For 11 crystals of two elements, the Fermi velocities were calculated with r2SCAN+D3(BJ), using VASP. The values are collected below. Structural relaxation was done first, with r2SCAN, and the calculations here were run on the resulting structures. Unlike the other columns, the mean atomic mass comes from the formula, not from the calculations.

```json
[
  {"crystal": "AgSn (P3m1)", "mean Fermi velocity (×10⁵ m/s)": 11.6, "mean atomic mass (u)": 113.29},
  {"crystal": "CdAg (CsCl type)", "mean Fermi velocity (×10⁵ m/s)": 16.1, "mean atomic mass (u)": 110.14},
  {"crystal": "SrCd (CsCl type)", "mean Fermi velocity (×10⁵ m/s)": 6.3, "mean atomic mass (u)": 100.02},
  {"crystal": "ZnTe (NiAs type)", "mean Fermi velocity (×10⁵ m/s)": 5.0, "mean atomic mass (u)": 96.49},
  {"crystal": "Ba2N (R-3m)", "mean Fermi velocity (×10⁵ m/s)": 3.1, "mean atomic mass (u)": 96.22},
  {"crystal": "GaSb (I-4m2)", "mean Fermi velocity (×10⁵ m/s)": 12.8, "mean atomic mass (u)": 95.74},
  {"crystal": "Ga2Cu (P4/mmm)", "mean Fermi velocity (×10⁵ m/s)": 11.8, "mean atomic mass (u)": 67.66},
  {"crystal": "CsO2 (I4/mmm)", "mean Fermi velocity (×10⁵ m/s)": 0.9, "mean atomic mass (u)": 54.97},
  {"crystal": "MgCu2 (I4/mmm)", "mean Fermi velocity (×10⁵ m/s)": 10.4, "mean atomic mass (u)": 50.47},
  {"crystal": "Al2Cu (antifluorite)", "mean Fermi velocity (×10⁵ m/s)": 11.9, "mean atomic mass (u)": 39.17},
  {"crystal": "Ca2N (R-3m)", "mean Fermi velocity (×10⁵ m/s)": 5.2, "mean atomic mass (u)": 31.39}
]
```

There is no clear connection here between the mean atomic mass and the Fermi velocity. The Fermi velocity is highest for CdAg (16.1 ×10⁵ m/s) and lowest for CsO2 (0.9 ×10⁵ m/s). The mean atomic mass is almost equal for Ba2N (96.22 u) and GaSb (95.74 u), but the Fermi velocity is 3.1 ×10⁵ m/s for the first and 12.8 ×10⁵ m/s for the second.